All entries in the table come from r2SCAN calculations in the unnamed code and give the minimum optical phonon frequency, volume per atom and maximum zone-centre phonon frequency without LO shift of 8 crystals of space group P3m1.

| crystal | min. optical phonon at Γ (cm⁻¹) | volume per atom (Å³) | max. phonon at Γ, no LO shift (cm⁻¹) |
|---|---|---|---|
| AlGaIn2Sb4 | 27.66 | 32.2 | 311.0 |
| Cd3TeSe2 | 27.45 | 30.9 | 189.0 |
| Ge5Sn7 | 27.41 | 30.0 | 263.6 |
| ZnCd5Se3S3 | 23.19 | 26.0 | 316.5 |
| TiCu | 83.17 | 14.7 | 274.7 |
| TiAl2W3C2 | 65.50 | 13.2 | 691.6 |
| GeSnC4 | 89.35 | 11.4 | 1151.5 |
| SiC2 | 237.68 | 8.9 | 1130.9 |

SiC2 sits at the bottom of the volume per atom range with 8.9 Å³, and AlGaIn2Sb4 at the top with 32.2 Å³. A higher maximum zone-centre phonon frequency without LO shift mostly goes with a smaller volume per atom, though not in every case. The trend does not hold for AlGaIn2Sb4 and Ge5Sn7, among others: AlGaIn2Sb4 has the higher maximum zone-centre phonon frequency without LO shift of the two (311.0 cm⁻¹ against 263.6 cm⁻¹) but a larger volume per atom (32.2 Å³ against 30.0 Å³). For the 3 crystals that contain carbon, the mean volume per atom comes to 11.2 Å³. The other crystals average 26.8 Å³.

These results do not establish that every crystal listed can be made. Some exist only as computed structures.